# Maximum atomic spin moment and gap between filled and empty levels of point defects in crystals that contain magnesium

For 8 point defects in crystals that contain magnesium, the table gives the maximum atomic spin moment and gap between filled and empty levels as calculated with HSE06 in the unnamed code. We take the structures from an earlier relaxation with r2SCAN.

```
crystal   crystal structure                        defect  max. spin moment of an atom (μB)  gap between filled and empty levels (eV)
MgAl2O4              spinel    Ge-doped, cell of 56 atoms                              0.30                                       1.2
MgCo2O4              spinel  Co vacancy, cell of 27 atoms                              0.36                                       0.5
Mg6NiO8               Fm-3m  Mg vacancy, cell of 29 atoms                              0.43                                       0.2
MgSiO3                 Cmcm                        25% Bi                              0.43                                       1.8
Mg2ZnO3                P2/m    Au-doped, cell of 48 atoms                              0.49                                       1.6
MgGeSnO5               Amm2     N-doped, cell of 48 atoms                              0.67                                       3.2
MgMnTeO6               P312   O vacancy, cell of 26 atoms                              3.03                                       1.7
MgO               rock salt    Cr-doped, cell of 54 atoms                              3.35                                       2.9
```

- As a rule, where the gap between filled and empty levels is larger, the maximum atomic spin moment is larger too.
- One departure is seen for Ge-doped MgAl2O4, whose gap between filled and empty levels of 1.2 eV is larger than the 0.2 eV of the Mg vacancy in Mg6NiO8, while its maximum atomic spin moment of 0.30 μB is smaller than the 0.43 μB of the Mg vacancy in Mg6NiO8.
- The table places Cr-doped MgO at one end of the maximum atomic spin moment range, with 3.35 μB, and Ge-doped MgAl2O4 at the other, with 0.30 μB.